For 13 hafnium-doped crystals, we calculated the density of states near the Fermi level and change in volume per atom with r2SCAN, using VASP. The results are collected in the table below.

<table>
<tr><th>crystal</th><th>crystal structure</th><th>defect</th><th>DOS within 0.4 eV of the Fermi level (states/eV per atom)</th><th>change in volume (%)</th></tr>
<tr><td>Sr5Mg</td><td>R32</td><td>Hf-doped, cell of 24 atoms</td><td>1.26</td><td>-4.2</td></tr>
<tr><td>YOs2</td><td>P6_3/mmc</td><td>Hf-doped, cell of 36 atoms</td><td>0.86</td><td>-0.6</td></tr>
<tr><td>ThB6</td><td>Pm-3m</td><td>Hf-doped, cell of 28 atoms</td><td>0.23</td><td>0.0</td></tr>
<tr><td>TiAlAs</td><td>Fdd2</td><td>Hf-doped, +2.4% biaxial strain in the (001) plane, cell of 24 atoms</td><td>0.35</td><td>0.6</td></tr>
<tr><td>Ta2NbSi6</td><td>C222</td><td>Hf-doped, cell of 36 atoms</td><td>0.28</td><td>0.7</td></tr>
<tr><td>NbCr2</td><td>cubic Laves</td><td>Hf-doped, cell of 24 atoms</td><td>0.95</td><td>0.7</td></tr>
<tr><td>TaAl3</td><td>Cmmm</td><td>Hf-doped, cell of 36 atoms</td><td>0.45</td><td>0.8</td></tr>
<tr><td>TiCo6W</td><td>P4/mmm</td><td>Hf-doped, cell of 32 atoms</td><td>0.83</td><td>1.2</td></tr>
<tr><td>TiSi2</td><td>Fddd</td><td>Hf-doped, cell of 36 atoms</td><td>0.34</td><td>1.3</td></tr>
<tr><td>Ti3CN2</td><td>P-3m1</td><td>Hf-doped, cell of 24 atoms</td><td>0.36</td><td>2.1</td></tr>
<tr><td>W3MoSi7Ge</td><td>Amm2</td><td>Hf-doped, cell of 24 atoms</td><td>0.19</td><td>2.1</td></tr>
<tr><td>TiVSi2</td><td>Cmmm</td><td>Hf-doped, cell of 32 atoms</td><td>0.63</td><td>2.5</td></tr>
<tr><td>AlNi</td><td>CsCl type</td><td>Hf-doped, cell of 32 atoms</td><td>0.51</td><td>4.4</td></tr>
</table>

No clear tendency links the change in volume per atom to the density of states near the Fermi level in this table. Hf-doped AlNi has the largest change in volume per atom in the table, 4.4 %, and Hf-doped Sr5Mg the smallest, -4.2 %.